### Data set of Young's modulus, density and volume per atom for crystals that contain palladium

The Young's modulus, density and volume per atom given here for 7 crystals that contain palladium were obtained by calculation, using EAM as implemented in LAMMPS.

```
crystal      structure  Young's modulus (GPa)  density (g/cm³)  volume per atom (Å³)
CuAgPd2           C2/m                 112.80            10.87                 14.67
NiCuAgPd            Cm                  99.46             9.96                 14.03
FePd3             C2/m                 152.47            11.13                 13.99
FeNiPd            Imm2                 122.87             9.68                 12.63
Fe2CoNi3Pd2       C2/m                 140.77             9.42                 12.33
Ni3Pd             Imm2                 148.08             9.67                 12.13
FeCo3Ni3Pd       P-4m2                 157.10             9.17                 11.65
```

Crystals with a higher Young's modulus mostly have a smaller volume per atom, though not in every case. Compare FePd3 with Fe2CoNi3Pd2. Although FePd3 has the higher Young's modulus (152.47 GPa, against 140.77 GPa for Fe2CoNi3Pd2), its volume per atom of 13.99 Å³ is larger than the 12.33 Å³ of Fe2CoNi3Pd2. Of all crystals in the table, FeCo3Ni3Pd has the highest Young's modulus (157.10 GPa) and NiCuAgPd the lowest (99.46 GPa).